Here you will find calculated values of the density and maximum zone-centre phonon frequency without LO shift for 10 crystals that contain bismuth. The calculations were done with MACE-MPA-0 in MACE.

```
crystal     structure  density (g/cm³)  max. phonon at Γ, no LO shift (cm⁻¹)
NaPtRhBi        F-43m             11.9                                 226.2
InBi3Se2O4       Amm2              8.6                                 484.0
LaRu2BiO6          R3              8.4                                 474.3
Al2Ni6BiSb       Pmm2              8.1                                 296.3
SnPbBi2O6         R32              7.9                                 557.3
In2BiSb           R3m              6.2                                 162.0
Ge2Bi2Se5          Cm              6.1                                 179.8
Ca2TaBiO6       Fm-3m              6.0                                 820.5
BiSbSe4          Cmmm              5.8                                 165.4
NaBiO2         P2_1/m              5.5                                 511.9
```

- The highest density in the table belongs to NaPtRhBi, at 11.9 g/cm³. The lowest belongs to NaBiO2, at 5.5 g/cm³.
- There is no clear connection between the density and the maximum zone-centre phonon frequency without LO shift among these crystals.
- With a density of 6.1 g/cm³ for Ge2Bi2Se5 and 6.0 g/cm³ for Ca2TaBiO6, the two are close in this respect. Their maximum zone-centre phonon frequency without LO shift, however, differs clearly, at 179.8 cm⁻¹ against 820.5 cm⁻¹.